### Crystals of three elements and their calculated shear modulus, bulk modulus and formation energy

For 17 crystals of three elements, the shear modulus, bulk modulus and formation energy were calculated with MACE-MPA-0, using MACE. The results are given in the table below.

```
crystal    structure  shear modulus (GPa)  bulk modulus (GPa)  formation energy (eV/atom)
EuGd2O3         Imm2                32.00                77.6                       −2.92
ScIn3O6          R-3                64.94               157.7                       −2.19
CaMgS2          R-3m                42.08                65.9                       −1.78
Ta3Nb5N8       P-6m2               174.41               404.6                       −1.09
Sc3In2N5         R3m                41.23               121.5                       −0.96
MgCdSe2        I-42d                15.34                42.1                       −0.94
TaNbC2        P4/nmm               196.99               355.0                       −0.59
Fe3Ru3S8        R-3m                33.45               109.7                       −0.30
VNiSi4          R-3m                57.21               110.0                       −0.24
FeCoPt2        I-4m2                86.86               220.5                       −0.14
TiCo2Mo         Cmmm                61.66               201.8                       −0.12
Ga2In3Sb5        R3m                19.99                43.9                       −0.12
ZnNi3C         Pm-3m                69.48               181.4                       −0.08
Ni2RuMo         Pmmm                99.34               254.7                        0.06
Si6GeSn          R3m                38.19                76.6                        0.07
Co3Ni3Pd2         Pm                79.89               191.1                        0.08
Si7GeSn2          Cm                33.55                75.8                        0.08
```

The shear modulus ranges from 15.34 GPa for MgCdSe2 to 196.99 GPa for TaNbC2. In most cases, the crystals with a higher shear modulus are also those with a higher bulk modulus. One exception concerns CaMgS2 and Fe3Ru3S8. The shear modulus is higher for CaMgS2 (42.08 GPa) than for Fe3Ru3S8 (33.45 GPa), while the bulk modulus of CaMgS2, at 65.9 GPa, is lower than that of Fe3Ru3S8, at 109.7 GPa. Similarly, ZnNi3C and TiCo2Mo do not conform. The shear modulus of ZnNi3C, 69.48 GPa, is higher than the 61.66 GPa of TiCo2Mo. Even so, the bulk modulus of ZnNi3C (181.4 GPa) is lower than that of TiCo2Mo (201.8 GPa).